Table of Young's modulus, Debye temperature and mean nearest-neighbour distance for crystals that contain silver

Below are the Young's modulus, Debye temperature and mean nearest-neighbour distance of 11 crystals that contain silver. Every value was computed with r2SCAN using the unnamed code.

| crystal | Young's modulus (GPa) | elastic Debye temperature (K) | mean nearest-neighbour distance (Å) |
|---|---|---|---|
| TlAgTe (Pnma) | 31.6 | 128 | 3.00 |
| LaAg2 (P6/mmm) | 44.8 | 165 | 2.96 |
| ScAg (CsCl type) | 89.1 | 282 | 2.96 |
| Zr2Ti2CuAg (P4mm) | 115.4 | 320 | 2.80 |
| InAgTeSe (P1) | 50.8 | 188 | 2.79 |
| AlAg (WC type) | 103.7 | 314 | 2.78 |
| Cu5Ag3 (I4/mmm) | 119.7 | 299 | 2.67 |
| AgRu3 (P4/mmm) | 277.1 | 410 | 2.65 |
| K2AlAgCl6 (Fm-3m) | 32.9 | 239 | 2.61 |
| LaAg3B2 (P6/mmm) | 131.3 | 323 | 2.48 |
| BaSrAgSbO6 (I-4) | 118.1 | 361 | 2.14 |

Broadly speaking, crystals whose Debye temperature is higher mostly have a smaller mean nearest-neighbour distance. This does not hold for Zr2Ti2CuAg and K2AlAgCl6. The Debye temperature of Zr2Ti2CuAg is higher (320 K against 239 K), but its mean nearest-neighbour distance of 2.80 Å is larger than the 2.61 Å of K2AlAgCl6. Likewise, ScAg and InAgTeSe do not follow the trend. The Debye temperature of ScAg is higher, at 282 K against 188 K for InAgTeSe, yet the mean nearest-neighbour distance of ScAg, 2.96 Å, is larger than that of InAgTeSe, 2.79 Å. The mean nearest-neighbour distance ranges from 2.14 Å for BaSrAgSbO6 up to 3.00 Å for TlAgTe.